The table below lists the density, formation energy and volume per atom of 16 crystals of three elements, calculated with PET-MAD-S 1.6 in UPET 0.3.1. The mean atomic mass in the table is not a calculated result. It follows directly from the formula.

\begin{tabular}{lrrrrr}
\hline
crystal & structure & density (g/cm³) & mean atomic mass (u) & formation energy (eV/atom) & volume per atom (Å³) \\
\hline
Li2SiN2 & I4/mmm & 1.657 & 14.0 & -0.500 & 14.03 \\
Al5P4N & Imm2 & 2.504 & 27.3 & -0.766 & 18.09 \\
NaScAl4 & Pm & 2.513 & 29.3 & -0.017 & 19.37 \\
Be6TeS5 & Cm & 3.039 & 28.5 & -1.069 & 15.57 \\
Al2AsP & Pm & 3.060 & 40.0 & -0.671 & 21.69 \\
MgCdS2 & P3m1 & 3.473 & 50.2 & -1.250 & 24.01 \\
SiGe2Sb4 & P2\_1/m & 4.688 & 94.3 & 0.349 & 33.42 \\
In2BrCl & P4/mmm & 4.849 & 86.2 & -0.868 & 29.54 \\
Ti4Si3Ge & Pmmm & 4.868 & 43.5 & -0.520 & 14.85 \\
Sc3AgN & Pm-3m & 5.036 & 51.3 & -1.075 & 16.93 \\
CaZn2N2 & P-3m1 & 5.373 & 39.8 & -0.577 & 12.29 \\
Sn3Te2Se & P-3m1 & 6.206 & 115.1 & -0.321 & 30.78 \\
CuAg5Sn6 & R-3 & 8.085 & 109.6 & 0.097 & 22.51 \\
Zr2SiPb & Pmn2\_1 & 8.144 & 104.4 & -0.479 & 21.29 \\
TaNbP2 & P4/mmm & 8.580 & 84.0 & -0.549 & 16.25 \\
TaNbPd2 & Pccm & 12.262 & 121.7 & -0.357 & 16.48 \\
\hline
\end{tabular}

TaNbPd2 has the highest density in the table, at 12.262 g/cm³, and Li2SiN2 the lowest, at 1.657 g/cm³. Crystals with a higher density mostly have a higher mean atomic mass as well. CaZn2N2 and SiGe2Sb4 go against this: CaZn2N2 has a density of 5.373 g/cm³ and SiGe2Sb4 one of 4.688 g/cm³, but the mean atomic mass is 39.8 u for CaZn2N2 and 94.3 u for SiGe2Sb4, so that of CaZn2N2 is lower. Although the atoms in SiGe2Sb4 weigh more on average than those in CaZn2N2, SiGe2Sb4 has the lower density. Each atom in SiGe2Sb4 occupies 33.42 Å³, compared with 12.29 Å³ in CaZn2N2, and because density is mean atomic mass divided by volume per atom, the larger volume decides the matter.